Gap between filled and empty levels, maximum atomic spin moment and substitution energy of phosphorus-doped crystals

For 15 phosphorus-doped crystals, the gap between filled and empty levels, maximum atomic spin moment and substitution energy were calculated with PBEsol in the unnamed plane-wave code, and the table gathers the results.

```
crystal     crystal structure                     defect  gap between filled and empty levels (eV)  max. spin moment of an atom (μB)  substitution energy (eV)
MgO                 rock salt  P-doped, cell of 32 atoms                                       0.0                             0.313                      9.48
HfO2                     Pbca  P-doped, cell of 48 atoms                                       0.5                             0.303                      9.09
AlHO2                    Pa-3  P-doped, cell of 32 atoms                                       0.6                             0.158                      9.01
LiTaO3                    R3c  P-doped, cell of 40 atoms                                       0.5                             0.382                      7.56
MgMoO4                   C2/m  P-doped, cell of 48 atoms                                       0.4                             0.361                      7.34
Li2O             antifluorite  P-doped, cell of 48 atoms                                       0.0                             0.377                      7.34
GdTaO4                   C2/c  P-doped, cell of 24 atoms                                       0.2                             6.874                      7.28
Y2Ti2O7                 Fd-3m  P-doped, cell of 44 atoms                                       0.5                             0.332                      7.19
Ba2LaNbO6                C2/m  P-doped, cell of 40 atoms                                       0.4                             0.454                      6.56
Sr3V2O8                  R-3m  P-doped, cell of 52 atoms                                       0.5                             0.378                      6.34
SiGeO4                 C222_1  P-doped, cell of 24 atoms                                       1.1                             0.355                      5.26
CuPb2TeO6                I4/m  P-doped, cell of 50 atoms                                       0.0                             0.536                      4.02
GeNi2O4                spinel  P-doped, cell of 56 atoms                                       0.0                             1.546                      3.64
MnCN2                    R-3m  P-doped, cell of 32 atoms                                       0.1                             4.135                      2.10
Zn2CuAs2O8                P-1  P-doped, cell of 26 atoms                                       0.7                             0.613                     -3.71
```

- Across the table, maximum atomic spin moments run from 0.158 μB for P-doped AlHO2 to 6.874 μB for P-doped GdTaO4.
- In most rows, substitution energy and maximum atomic spin moment pull in opposite directions: a higher substitution energy usually comes with a smaller maximum atomic spin moment.
- The rule does not hold for every pair. P-doped LiTaO3 has a higher substitution energy than P-doped Y2Ti2O7 (7.56 eV against 7.19 eV), yet a larger maximum atomic spin moment (0.382 μB against 0.332 μB).
- With substitution energies of 7.28 eV and 7.19 eV, P-doped GdTaO4 and P-doped Y2Ti2O7 are almost level in substitution energy, but not in maximum atomic spin moment, where they reach 6.874 μB and 0.332 μB.

All defects here carry no charge. Their energies assume that atoms are exchanged with the pure elements.